# Results for crystals that contain phosphorus: band gap, density and mean nearest-neighbour distance

The following table holds results for 11 crystals that contain phosphorus, namely their band gap, density and mean nearest-neighbour distance. These were computed with PBE+D2 in Quantum ESPRESSO. The mean atomic mass is taken from the formula of each crystal and does not come from the calculations.

| crystal | structure | band gap (eV) | density (g/cm³) | mean atomic mass (u) | mean nearest-neighbour distance (Å) |
|---|---|---|---|---|---|
| Al4As3P | P-43m | 1.30 | 3.450 | 45.5 | 2.3990 |
| GaIn2AsP2 | Imm2 | 0.68 | 5.048 | 72.7 | 2.4188 |
| BP | Fmm2 | 0.00 | 2.219 | 20.9 | 1.8464 |
| GaP | wurtzite | 1.41 | 4.212 | 50.3 | 2.3427 |
| BP | P6_3/mmc | 0.00 | 2.319 | 20.9 | 1.8483 |
| MoP | WC type | 0.00 | 7.332 | 63.5 | 2.4509 |
| Co2PI | P-6m2 | 0.00 | 7.432 | 68.9 | 2.3909 |
| BP | zinc blende | 1.23 | 3.014 | 20.9 | 1.9552 |
| Ni2PI | P-6m2 | 0.00 | 6.939 | 68.8 | 2.4333 |
| Sr2InPO6 | Fm-3m | 1.26 | 5.940 | 41.7 | 1.9832 |
| Al3As2P | P3m1 | 1.33 | 3.341 | 43.6 | 2.3977 |

Of the crystals in the table, MoP has the largest mean nearest-neighbour distance, at 2.4509 Å, and BP (Fmm2) has the smallest, at 1.8464 Å. In this table, a higher mean atomic mass mostly goes along with a larger mean nearest-neighbour distance. This does not hold for GaIn2AsP2 and MoP. Although GaIn2AsP2 has the higher mean atomic mass of the two (72.7 u against 63.5 u), its mean nearest-neighbour distance is smaller, at 2.4188 Å against 2.4509 Å. Calculations with PBE+D2 generally give band gaps that are smaller than the measured ones.